For 6 films with (110) faces, the ionisation energy, band gap and electron affinity were calculated with HSE06 using Quantum ESPRESSO, and the results are collected in the table below. Each structure had already been relaxed with PBEsol, and these calculations were performed on the resulting geometries.

```
crystal    crystal structure             film  ionisation energy (eV)  band gap (eV)  electron affinity (eV)
NaCl(110)          rock salt           11.9 Å                     7.2            5.6                     1.6
RbBr(110)          rock salt           14.5 Å                     6.2            4.9                     1.4
KHS(110)              Pmc2_1            4.1 Å                     5.0            3.9                     1.1
Si(110)              diamond  5.8 Å, H-capped                     5.3            2.2                     3.1
AlP(110)         zinc blende            5.8 Å                     6.1            1.1                     5.0
BP(110)          zinc blende           11.2 Å                     6.1            1.0                     5.1
```

As a rule, though not without exceptions, the crystals with a larger electron affinity are those with a smaller band gap. One departure from the trend involves NaCl(110) and KHS(110). The electron affinity is 1.6 eV for NaCl(110) and 1.1 eV for KHS(110), whereas the band gap is 5.6 eV and 3.9 eV respectively, so the band gap of NaCl(110) is larger despite its larger electron affinity. The largest electron affinity in the table belongs to BP(110) (5.1 eV). The smallest electron affinity belongs to KHS(110) (1.1 eV).